Calculated density and volume per atom for 12 crystals of two elements follow. Method: HSE06, program: the unnamed code. The mass column is derived from the formula alone.

| crystal | structure | mean atomic mass (u) | density (g/cm³) | volume per atom (Å³) |
|---|---|---|---|---|
| CsCl | zinc blende | 84.2 | 2.35 | 59.58 |
| MgS | rock salt | 28.2 | 2.66 | 17.61 |
| MgO | zinc blende | 20.2 | 2.82 | 11.88 |
| RbBr | rock salt | 82.7 | 3.22 | 42.66 |
| MgO | WC type | 20.2 | 3.48 | 9.63 |
| AlN | rock salt | 20.5 | 4.16 | 8.18 |
| MoS2 | P6_3/mmc | 53.4 | 4.40 | 20.13 |
| BeTe | zinc blende | 68.3 | 5.08 | 22.32 |
| Ti2O | CdI2 type | 37.2 | 5.19 | 11.92 |
| InAs | zinc blende | 94.9 | 5.53 | 28.48 |
| CdTe | zinc blende | 120.0 | 5.64 | 35.35 |
| CuO | C2/c | 39.8 | 6.52 | 10.13 |

Volume per atom ranges from 8.18 Å³ for AlN to 59.58 Å³ for CsCl. Mean atomic mass and volume per atom tend to rise together: where mean atomic mass is higher, volume per atom is usually larger. InAs and RbBr break the pattern. Mean atomic mass: 94.9 u for InAs, 82.7 u for RbBr. Volume per atom: 28.48 Å³ for InAs, 42.66 Å³ for RbBr, so the volume per atom of InAs is smaller. Averaged over the 4 crystals that contain oxygen, volume per atom is 10.89 Å³. Over the remaining crystals it is 29.29 Å³.